**Calculated mean nearest-neighbour distance and maximum zone-centre phonon frequency without LO shift of crystals that contain copper**

The mean nearest-neighbour distance and maximum zone-centre phonon frequency without LO shift of 9 crystals that contain copper are shown below. They were computed with SIESTA at the PBEsol level.

| crystal | mean nearest-neighbour distance (Å) | max. phonon at Γ, no LO shift (cm⁻¹) |
|---|---|---|
| Sc2InCuO4 (P-6m2) | 2.021 | 710.61 |
| InCu3O2 (R-3m) | 1.945 | 596.18 |
| KCu4O3 (P4/mmm) | 2.161 | 442.37 |
| CuGePF (P4/mmm) | 2.237 | 405.09 |
| YCu5 (P6/mmm) | 2.531 | 311.65 |
| Mg2GaCuSe4 (I-42m) | 2.482 | 310.02 |
| HfAlCu (half-Heusler) | 2.569 | 304.62 |
| CsRbCuBr4 (I-4m2) | 2.734 | 235.82 |
| CuRh2Sn (Heusler) | 2.666 | 212.35 |

Among these crystals, the mean nearest-neighbour distance is largest for CsRbCuBr4 and smallest for InCu3O2. The values are 2.734 Å and 1.945 Å. Most crystals with a larger mean nearest-neighbour distance show a lower maximum zone-centre phonon frequency without LO shift. Sc2InCuO4 and InCu3O2 are an exception. Sc2InCuO4 has the larger mean nearest-neighbour distance (2.021 Å against 1.945 Å). Yet its maximum zone-centre phonon frequency without LO shift is higher, at 710.61 cm⁻¹ against 596.18 cm⁻¹.